For 12 crystals of space group Immm, the density, mean nearest-neighbour distance and formation energy were calculated with MACE-MPA-0, using MACE, and the results are collected in the following table. Unlike the other quantities, the mean atomic mass is not calculated but derived from the chemical formula.

| crystal | mean atomic mass (u) | density (g/cm³) | mean nearest-neighbour distance (Å) | formation energy (eV/atom) |
|---|---|---|---|---|
| NbPt2 | 161.02 | 16.42 | 2.81 | −0.71 |
| CoNi5Pt2 | 92.82 | 12.47 | 2.58 | −0.03 |
| ZrHf3O8 | 62.89 | 8.10 | 2.10 | −3.65 |
| VNi2 | 56.11 | 8.06 | 2.53 | −0.23 |
| In3Ni | 100.79 | 7.70 | 2.74 | −0.04 |
| YIn2N3 | 60.09 | 7.32 | 2.36 | −0.43 |
| Ba3SrBi2 | 152.93 | 5.74 | 3.64 | −0.78 |
| Zr2AlSi2 | 53.12 | 5.20 | 2.55 | −0.75 |
| ZrTiGe2Se8 | 76.34 | 5.13 | 2.54 | −0.50 |
| Ca2Cu3O5 | 35.08 | 5.04 | 2.05 | −1.62 |
| TiV3S8 | 38.10 | 3.55 | 2.32 | −0.83 |
| Mg2ZnS3 | 35.03 | 3.36 | 2.57 | −1.11 |

Within this set, the highest density belongs to NbPt2 (16.42 g/cm³), while the lowest density is found for Mg2ZnS3 (3.36 g/cm³). Crystals with a higher density tend, on the whole, to have a higher mean atomic mass as well. ZrHf3O8 departs from this trend. Its density is higher than that of Ba3SrBi2 (8.10 g/cm³ against 5.74 g/cm³), yet its mean atomic mass is lower (62.89 u against 152.93 u). Density is the mean atomic mass divided by the volume per atom. For Ba3SrBi2, the volume per atom is 44.2 Å³, against 12.9 Å³ for ZrHf3O8, and this larger volume more than offsets its heavier atoms. That is why Ba3SrBi2 is the less dense crystal.